Comparing longitudinal speed of sound, estimated Vickers hardness, volume per atom and Debye temperature across crystals that contain antimony

Below are 11 crystals that contain antimony. Their longitudinal speed of sound, estimated Vickers hardness, volume per atom and Debye temperature come from calculations with MACE-MPA-0, run in MACE 0.3.16.

| crystal | structure | longitudinal speed of sound (km/s) | estimated Vickers hardness (GPa) | volume per atom (Å³) | elastic Debye temperature (K) |
|---|---|---|---|---|---|
| GaB3SbP3 | R3m | 6.2 | 6.26 | 15.175 | 417 |
| Al4SbAs2P | I-4 | 5.9 | 5.32 | 23.939 | 363 |
| Ga4B2SbAsP4 | C222 | 4.9 | 4.57 | 18.793 | 322 |
| Al2In2SbP3 | Pm | 5.1 | 4.20 | 25.396 | 296 |
| Al2GaSb2As | Cm | 4.5 | 4.10 | 27.497 | 272 |
| Al2Ga3InSb4As2 | Cm | 4.2 | 3.94 | 28.724 | 250 |
| GaAlSb2 | P3m1 | 4.2 | 3.88 | 29.858 | 249 |
| Al2In4B2SbAs7 | Amm2 | 4.2 | 3.38 | 24.507 | 243 |
| Al2Ga3InSb6 | P31m | 4.0 | 3.64 | 30.763 | 233 |
| Al2GaIn3Sb6 | P31m | 3.8 | 3.16 | 32.931 | 211 |
| Ga3In2Sb5 | R3m | 3.7 | 3.24 | 32.307 | 208 |

Compare the columns for longitudinal speed of sound and volume per atom. Where the longitudinal speed of sound is higher, the volume per atom is mostly smaller. Al2GaSb2As and Al2In4B2SbAs7 go against this tendency. Al2GaSb2As has the higher longitudinal speed of sound of the two (4.5 km/s and 4.2 km/s), but its volume per atom of 27.497 Å³ is larger than that of Al2In4B2SbAs7, which is 24.507 Å³. Al2GaIn3Sb6 has the largest volume per atom in the table, 32.931 Å³. At the other end, GaB3SbP3 has the smallest volume per atom, 15.175 Å³.